Density and volume per atom across crystals that contain phosphorus

The table lists the density and volume per atom of 20 crystals that contain phosphorus, calculated with PET-OMAD-S in UPET.

\begin{tabular}{lrrr}
\hline
crystal & structure & density (g/cm³) & volume per atom (Å³) \\
\hline
In4SbAsP2 & Pmm2 & 5.3 & 28.229 \\
In3SbP2 & C222 & 5.2 & 28.175 \\
AlInSbP & R3m & 4.6 & 26.783 \\
Al4BiSbP2 & Pmm2 & 4.2 & 24.936 \\
Ga2SbAs2P & Cm & 5.2 & 23.679 \\
Ga3InAs3P & Pmm2 & 5.2 & 23.346 \\
BaPd2SbP & Cmm2 & 7.5 & 22.405 \\
CaHgP & P-62m & 7.0 & 21.622 \\
Nb2Cd3P4 & P-43m & 5.6 & 21.434 \\
Al4GaInP6 & Cm & 3.1 & 21.140 \\
Na2AuP & Cmcm & 5.4 & 21.113 \\
CdGeAs4P2 & P-6m2 & 6.0 & 18.859 \\
AlSiP3 & Pnma & 2.8 & 17.476 \\
ScGaP2O8 & P-4 & 2.4 & 17.241 \\
WP2 & Pa-3 & 8.1 & 16.867 \\
TaNb3P4 & Pm & 7.3 & 16.497 \\
Al2PN & P3m1 & 2.7 & 14.974 \\
ScRuP & P-62m & 6.7 & 14.542 \\
Li3PO4 & Pmn2\_1 & 2.5 & 9.659 \\
B3PC6N2 & P1 & 3.4 & 6.603 \\
\hline
\end{tabular}

For these crystals, volume per atom and density vary largely independently of one another. For reference, density is the ratio of mean atomic mass to volume per atom. Expressed in u and Å³, this ratio is converted to g/cm³ by a factor of 1.6605.

In terms of volume per atom, In4SbAsP2 (28.229 Å³) and B3PC6N2 (6.603 Å³) mark the two ends of the range. With volume per atom values of 21.140 Å³ and 21.113 Å³, Al4GaInP6 and Na2AuP are close in this respect. Their density, however, is 3.1 g/cm³ and 5.4 g/cm³ respectively. Separating the table into the 6 crystals that contain antimony and the rest gives mean values of volume per atom of 25.701 Å³ and 17.241 Å³, respectively.